**Calculated maximum atomic spin moment and volume per atom for crystals that contain nickel**

Calculations with PBE+U in VASP were carried out for 20 crystals that contain nickel, and the resulting maximum atomic spin moment and volume per atom are collected in the table.

| crystal | max. spin moment of an atom (μB) | volume per atom (Å³) |
|---|---|---|
| Rb4K2Ni2O5 (P4_2/mnm) | 1.60 | 21.86 |
| Cs2KNi2F9 (P6_3/mmc) | 2.29 | 17.81 |
| Cs2MnNiF6 (R3m) | 4.67 | 17.34 |
| Ba2NiCu2O5 (Cmmm) | 1.62 | 15.35 |
| KCoNiF6 (Imma) | 3.26 | 15.01 |
| K4MnNi3F12 (R-3m) | 4.65 | 14.85 |
| CsKNi2F6 (P4/mmm) | 1.83 | 14.29 |
| NaNiHgF6 (P-31c) | 2.31 | 13.95 |
| NaSrNi2F7 (Imma) | 1.84 | 13.45 |
| NiAg2SiO4 (Pc) | 1.80 | 13.31 |
| VNiAgF6 (P321) | 1.92 | 13.04 |
| CrNi2P2O9 (Iba2) | 2.30 | 12.82 |
| VNiP2O8 (P2_1/m) | 1.82 | 11.68 |
| MnNiAgO4 (Imma) | 3.27 | 11.60 |
| CdNi2S2O10 (Fddd) | 1.77 | 11.27 |
| Cd3Ni9O16 (C2) | 1.79 | 11.15 |
| Ti2FeNiO6 (R3) | 3.73 | 10.63 |
| CdNi11O16 (P-4m2) | 2.02 | 10.44 |
| Mg2GaNiO5 (Ima2) | 1.36 | 10.41 |
| MgNi4Cu3O8 (R-3m) | 1.79 | 9.50 |

Within this table, maximum atomic spin moment cannot be predicted from volume per atom in any evident way. The 3 crystals that contain manganese have a mean maximum atomic spin moment of 4.20 μB. For the remaining crystals it is 2.06 μB.